The table lists the mean nearest-neighbour distance, band gap, surface energy and density of states near the Fermi level of 12 films with (11-20) faces, as calculated with PBE in VASP.

```
crystal         crystal structure    film  mean nearest-neighbour distance (Å)  band gap (eV)  surface energy (J/m²)  DOS within 0.2 eV of the Fermi level (states/eV per atom)
Ti2CN(11-20)                 R-3m   7.6 Å                                2.061            0.0                   3.09                                                        0.4
FeNi(11-20)               WC type   6.3 Å                                2.442            0.0                   2.18                                                        1.0
TaAlSiC(11-20)                R3m   4.6 Å                                2.179            0.0                   1.93                                                        0.4
MoN(11-20)                WC type   5.7 Å                                2.092            0.0                   1.82                                                        0.5
TiS(11-20)                WC type  11.4 Å                                2.446            0.0                   1.65                                                        0.7
AgRu(11-20)               WC type   4.0 Å                                2.555            0.0                   1.50                                                        1.7
Nb2CN(11-20)                 P3m1   4.9 Å                                2.006            0.0                   1.31                                                        0.4
VNiF(11-20)                   R3m   6.6 Å                                2.130            0.0                   1.24                                                        1.0
PtAs2(11-20)            CdI2 type   7.2 Å                                2.469            0.0                   0.75                                                        0.5
PdBi(11-20)             NiAs type   6.5 Å                                2.803            0.0                   0.72                                                        0.8
LiCuSn2(11-20)              P-3m1   8.5 Å                                2.644            0.0                   0.65                                                        0.4
YbTlSeS(11-20)                R3m   6.3 Å                                2.800            0.0                   0.39                                                        0.6
```

Among the crystals listed, the mean nearest-neighbour distance is largest for PdBi(11-20) at 2.803 Å and smallest for Nb2CN(11-20) at 2.006 Å. Crystals with a higher surface energy tend to have a smaller mean nearest-neighbour distance. This does not hold for FeNi(11-20) and Nb2CN(11-20). The surface energy of FeNi(11-20) is higher, 2.18 J/m² against 1.31 J/m², while its mean nearest-neighbour distance is larger, 2.442 Å against 2.006 Å.